# Results for point defects in crystals that contain arsenic: defect formation energy, maximum shift of a host atom and outward shift of the neighbours

The table below lists defect formation energy, maximum shift of a host atom and outward shift of the neighbours for 13 point defects in crystals that contain arsenic. All values were calculated with PBEsol in the unnamed plane-wave code.

```
crystal    crystal structure                                                      defect  defect formation energy (eV)  max. shift of a host atom (Å)  mean outward shift of neighbours (Å)
AlInBAs3                Imm2                         Al-on-In antisite, cell of 30 atoms                         -0.74                          0.158                                -0.131
In7SbAs6               I-4m2                  In vacancy (site 4 of 4), cell of 27 atoms                          2.29                          0.769                                -0.602
Ta2AsP                 P-6m2                                 P vacancy, cell of 35 atoms                          4.90                          0.030                                 0.000
NiRhAs                P4/nmm                                Rh vacancy, cell of 23 atoms                          0.96                          0.143                                -0.013
AlGa2BAs4               P3m1            B-on-Ga antisite (site 1 of 2), cell of 32 atoms                          1.20                          0.300                                -0.251
Al5GaAs6                Pmm2                  As vacancy (site 2 of 4), cell of 23 atoms                          3.62                          0.509                                -0.252
RbCd4As3                R-3m                  Cd vacancy (3-fold site), cell of 31 atoms                          1.84                          0.262                                -0.090
Ge3As4                  P31c                  As vacancy (site 3 of 4), cell of 27 atoms                          1.06                          0.599                                -0.222
AlBSbAs                   P1  As-on-Sb antisite (next to 2 Al and 2 B), cell of 48 atoms                         -0.57                          0.172                                -0.147
Ga3SbAs2                P3m1                  Sb vacancy (site 1 of 2), cell of 47 atoms                          2.25                          0.661                                -0.434
Hf3As2S3               P-62m                          As-on-S antisite, cell of 24 atoms                          2.02                          0.160                                 0.050
AlGaAsN                 P3m1                         Ga-on-Al antisite, cell of 36 atoms                          0.61                          0.032                                 0.005
Ga3In2As5                R3m           In-on-Ga antisite (site 3 of 3), cell of 40 atoms                          0.23                          0.158                                 0.122
```

The outward shift of the neighbours of the In-on-Ga antisite in Ga3In2As5 is the largest in the set (0.122 Å). The outward shift of the neighbours of the In vacancy in In7SbAs6 is the smallest (-0.602 Å). In most cases, a larger maximum shift of a host atom goes with a smaller outward shift of the neighbours. The trend fails for the As-on-S antisite in Hf3As2S3 and the Rh vacancy in NiRhAs. Of the two, the As-on-S antisite in Hf3As2S3 has the larger maximum shift of a host atom, at 0.160 Å against 0.143 Å. Yet its outward shift of the neighbours of 0.050 Å is larger than the -0.013 Å of the Rh vacancy in NiRhAs. Compare also the In-on-Ga antisite in Ga3In2As5 with the P vacancy in Ta2AsP. The maximum shift of a host atom is larger for the In-on-Ga antisite in Ga3In2As5 (0.158 Å) than for the P vacancy in Ta2AsP (0.030 Å). The outward shift of the neighbours does not follow. It is larger for the In-on-Ga antisite in Ga3In2As5 (0.122 Å) than for the P vacancy in Ta2AsP (0.000 Å).

Each defect is neutral. Its energy counts atoms as exchanged with the pure elements.